The table below lists Poisson's ratio, bulk modulus, transverse speed of sound and Young's modulus for 6 crystals that contain silicon. All values were calculated with PET-OMAD-S in UPET 0.3.1.

| crystal | structure | Poisson's ratio | bulk modulus (GPa) | transverse speed of sound (km/s) | Young's modulus (GPa) |
|---|---|---|---|---|---|
| W4Si7Ge | Imm2 | 0.1902 | 211 | 4.01 | 392.9 |
| V6SiAs | Pm-3 | 0.2812 | 186 | 3.77 | 244.9 |
| Zr3HfSi4 | Pm | 0.2310 | 137 | 3.62 | 221.1 |
| Ti6GaSiB | P-6 | 0.2334 | 132 | 4.14 | 211.8 |
| Li2Al2SiGe | P-4m2 | 0.1899 | 61 | 4.21 | 113.3 |
| Mg6SiTe2C | Fm-3m | 0.2961 | 58 | 2.80 | 71.1 |

Among these crystals, Mg6SiTe2C has the highest Poisson's ratio (0.2961) and Li2Al2SiGe the lowest (0.1899). Crystals with a higher Poisson's ratio tend to have a lower transverse speed of sound. Compare V6SiAs and Zr3HfSi4: the Poisson's ratio is higher for V6SiAs (0.2812 against 0.2310), while the transverse speed of sound of V6SiAs is higher (3.77 km/s against 3.62 km/s).